Using PBE in VASP, we computed the change in volume per atom, substitution energy and distance to the site's neighbours of 7 point defects in crystals that contain platinum. The table summarizes these results.

```
crystal	crystal structure	defect	change in volume (%)	substitution energy (eV)	mean distance to neighbours (Å)
Y2NiPtBi2	R3m	Ag-doped, cell of 24 atoms	2.56	0.913	2.97
FePt2MoSn2	R3m	Au-doped, cell of 24 atoms	0.81	1.310	2.73
MnPtSb	half-Heusler	Pb-doped, cell of 24 atoms	0.61	0.885	2.78
LiMg2Pt	R-3m	Au-doped, +2% biaxial strain in the (111) plane, cell of 32 atoms	0.12	-0.348	2.80
ZrPtSi	Pnma	Pd-doped, cell of 24 atoms	0.03	0.449	2.52
CaPt2	cubic Laves	Cu-doped, cell of 24 atoms	-0.61	0.867	2.66
PdPtSi2	Pmn2_1	Ni-doped, cell of 32 atoms	-1.07	0.168	2.62
```

We observe a positive trend between the change in volume per atom and the distance to the site's neighbours. Exceptions may occur. An exception appears for Au-doped FePt2MoSn2 and Au-doped LiMg2Pt. Their changes in volume per atom are 0.81 % and 0.12 %, so the change in volume per atom of Au-doped FePt2MoSn2 is larger. Their distances to the site's neighbours are 2.73 Å and 2.80 Å, so the distance to the site's neighbours of Au-doped FePt2MoSn2 is smaller. Ag-doped Y2NiPtBi2 has the largest change in volume per atom in the table, at 2.56 %. Ni-doped PdPtSi2 has the smallest, at -1.07 %. Defect energies are for neutral defects. Atoms are exchanged with the pure elements.